For 11 crystals of the Cu3Au type, the table gives the elastic constant C11, Young's modulus, elastic constant C12 and volume per atom as PET-OMat-S calculations in UPET yield them.

| crystal | C11 (GPa) | Young's modulus (GPa) | C12 (GPa) | volume per atom (Å³) |
|---|---|---|---|---|
| LaIn3 | 79.17 | 64.06 | 31.98 | 27.58 |
| Zr3Hf | 112.96 | 85.46 | 72.48 | 23.02 |
| Ag3Pt | 148.00 | 97.97 | 108.26 | 17.03 |
| YAl3 | 146.24 | 132.06 | 34.69 | 19.39 |
| Rh3Ge | 271.38 | 206.90 | 177.70 | 14.18 |
| Co3Rh | 181.81 | 208.95 | 87.38 | 11.87 |
| AlNi3 | 246.05 | 218.81 | 155.49 | 11.23 |
| Mn3Ni | 220.63 | 228.60 | 129.28 | 11.29 |
| TaRu3 | 354.16 | 297.76 | 208.99 | 14.79 |
| FeIr3 | 300.14 | 353.83 | 73.94 | 13.91 |
| VRh3 | 387.99 | 377.17 | 173.71 | 13.72 |

As a rule, the crystals with the larger volume per atom show the lower Young's modulus. One exception involves TaRu3 and Co3Rh. Although TaRu3 has the larger volume per atom, with 14.79 Å³ against 11.87 Å³, its Young's modulus of 297.76 GPa is higher than that of Co3Rh, 208.95 GPa. A further exception involves FeIr3 and AlNi3. The volume per atom of FeIr3 is larger than that of AlNi3 (13.91 Å³ versus 11.23 Å³), but the Young's modulus of FeIr3, at 353.83 GPa, is higher than the 218.81 GPa of AlNi3. The volume per atom ranges from 11.23 Å³ for AlNi3 to 27.58 Å³ for LaIn3.